# Calculated minimum direct gaps for crystals that contain oxygen

The following minimum direct gaps of 14 crystals that contain oxygen were calculated with VASP at the G0W0@PBEsol level. Structures used here come from an earlier relaxation with PBEsol. The formula alone fixes the mean atomic mass, so this column is not a computed result.

```
crystal	structure	minimum direct gap (eV)	mean atomic mass (u)
V2ZnO6	C2/m	3.92	29.3
Ba2YBiO6	Fm-3m	3.91	66.9
ZrGeO4	P-4m2	2.27	38.0
ZrHfO4	P-4m2	6.11	55.6
Li4YSbO6	C2	5.93	27.9
Mg3ZnO4	P3m1	4.15	25.3
ScGaIn2O6	R3	4.02	44.0
LiTaO3	P4/mbm	4.06	47.2
BaTiO3	R3m	4.28	46.6
MgZnO2	Pmm2	3.17	30.4
Ge3SnO8	P2	3.39	38.7
Na2O	antifluorite	3.75	20.7
Ba2NbAlO6	Fm-3m	4.63	49.1
In2Si2O7	C2/m	5.00	36.2
```

The mean atomic mass and the minimum direct gap show no clear relation in this table. The minimum direct gap ranges from 2.27 eV for ZrGeO4 to 6.11 eV for ZrHfO4.